Results for crystals that contain holmium: volume per atom and formation energy

The volume per atom and formation energy of 13 crystals that contain holmium were obtained from PBE calculations performed with VASP and are collected in the table. Unlike the other quantities, the mean atomic mass follows from the composition alone and was not obtained from the calculations.

| crystal | structure | volume per atom (Å³) | mean atomic mass (u) | formation energy (eV/atom) |
|---|---|---|---|---|
| Ho7ErCd3Fe | P6_3mc | 26.5 | 142.9 | -0.177 |
| PrHo2Cr6Bi6 | C2 | 25.3 | 135.8 | 0.062 |
| Ho2InCo2 | Pbam | 19.7 | 112.5 | -0.297 |
| Ho2TmCo2Ge7 | Amm2 | 18.2 | 93.8 | -0.584 |
| HoGa3Fe | P4/mmm | 17.0 | 86.0 | -0.414 |
| Ho2Fe15Pb2 | R-3m | 14.7 | 83.3 | 0.131 |
| Ho5Mn3Co18B4 | P6/mmm | 12.6 | 69.8 | -0.246 |
| Ho5Fe6Co15C4 | P6/mmm | 12.5 | 69.7 | -0.145 |
| HoMn16Co12 | I-43m | 11.4 | 60.4 | 0.097 |
| Ho2Mn5C4 | Fmmm | 11.1 | 59.3 | -0.221 |
| HoCoB4 | Pbam | 9.4 | 44.5 | -0.606 |
| HoNiB4 | I4/mmm | 10.0 | 44.5 | -0.581 |
| HoCrB4 | Pbam | 9.7 | 43.4 | -0.683 |

Where the volume per atom is larger, the mean atomic mass is mostly higher too. Not every pair fits. For HoCrB4 the volume per atom is 9.7 Å³ and the mean atomic mass is 43.4 u. For HoCoB4 they are 9.4 Å³ and 44.5 u. The mean atomic mass of HoCrB4 is lower, although its volume per atom is larger. The volume per atom ranges from 9.4 Å³ for HoCoB4 to 26.5 Å³ for Ho7ErCd3Fe. It should be kept in mind that the synthesis of all these crystals is not demonstrated by such calculations, and some are known only on paper.